### Computed volume per atom, density and band gap for crystals with the rock-salt structure

The table below lists the volume per atom, density and band gap of 13 crystals with the rock-salt structure, calculated at the optB88-vdW level with CP2K.

| crystal | volume per atom (Å³) | density (g/cm³) | band gap (eV) |
|---|---|---|---|
| NaF | 12.461 | 2.8 | 6.4 |
| NaCl | 22.235 | 2.2 | 5.1 |
| NaBr | 26.595 | 3.2 | 4.1 |
| RbI | 49.411 | 3.6 | 3.8 |
| SrO | 17.362 | 5.0 | 3.3 |
| PbS | 28.052 | 7.1 | 0.6 |
| SnTe | 34.330 | 6.0 | 0.2 |
| ZrC | 13.004 | 6.6 | 0.0 |
| ScN | 11.417 | 4.3 | 0.0 |
| AlAs | 19.005 | 4.5 | 0.0 |
| PdTe | 22.771 | 8.5 | 0.0 |
| LaAs | 29.926 | 5.9 | 0.0 |
| LaTe | 34.573 | 6.4 | 0.0 |

- Replacing one element by its heavier group neighbour lowers the band gap at each step of the series NaF 6.4 eV, NaCl 5.1 eV, NaBr 4.1 eV.
- Across the table, the band gap generally runs opposite to the density: where the density is higher, the band gap is usually smaller.
- Not all pairs follow the trend. For PbS, the density is higher than for ScN (7.1 g/cm³ against 4.3 g/cm³), while the band gap of PbS (0.6 eV) is larger than that of ScN (0.0 eV).
- A further exception concerns SnTe and AlAs: although SnTe has the higher density (6.0 g/cm³ against 4.5 g/cm³), its band gap of 0.2 eV is larger than the 0.0 eV found for AlAs.
- The 3 crystals that contain sodium have a mean band gap of 5.2 eV, while the remaining ones average 0.8 eV.